None of the values in this table are measured. The defect formation energy, gap between filled and empty levels and outward shift of the neighbours of these 13 gallium vacancies in crystals that contain nitrogen come from r2SCAN calculations carried out in the unnamed code.

```
crystal	crystal structure	defect	defect formation energy (eV)	gap between filled and empty levels (eV)	mean outward shift of neighbours (Å)
Al2Ga4P5N	C2	Ga vacancy (next to 4 P), cell of 35 atoms	4.55	0.000	-0.144
Sc3GaN4	P4/mmm	Ga vacancy, cell of 31 atoms	5.02	0.000	0.182
GaN	zinc blende	Ga vacancy, cell of 31 atoms	6.10	0.638	0.186
YGa2N3	P3m1	Ga vacancy (site 1 of 2), cell of 23 atoms	6.72	0.535	0.287
Sc3AlGa2N6	Cm	Ga vacancy (site 1 of 2), cell of 35 atoms	6.91	0.438	0.264
ScGaN2	P-4m2	Ga vacancy, cell of 31 atoms	7.13	0.503	0.363
AlGa2In3N6	Cm	Ga vacancy (site 2 of 2), cell of 35 atoms	7.23	0.165	0.268
GaInN2	Cm	Ga vacancy (site 2 of 3), cell of 35 atoms	7.26	0.000	0.283
AlGa3In4N8	Cm	Ga vacancy (site 3 of 3), cell of 31 atoms	7.39	0.278	0.296
AlGa2N3	Imm2	Ga vacancy, cell of 29 atoms	7.42	0.546	0.185
Al3Ga5N8	P3m1	Ga vacancy (site 5 of 5), cell of 47 atoms	7.43	0.398	0.194
YAlGa4N6	Cm	Ga vacancy (site 2 of 2), cell of 35 atoms	7.49	0.800	0.099
GaIn3N4	P-43m	Ga vacancy, cell of 31 atoms	7.50	0.254	0.409
```

A similar defect formation energy does not mean a similar gap between filled and empty levels. For the Ga vacancy in Al3Ga5N8 the values are 7.43 eV and 0.398 eV, for the Ga vacancy in YAlGa4N6 they are 7.49 eV and 0.800 eV. Sorting the table by defect formation energy does not put the gap between filled and empty levels in any recognisable order. For the defects, two conventions apply: they are neutral, and their energies are for exchange of atoms with the pure elements.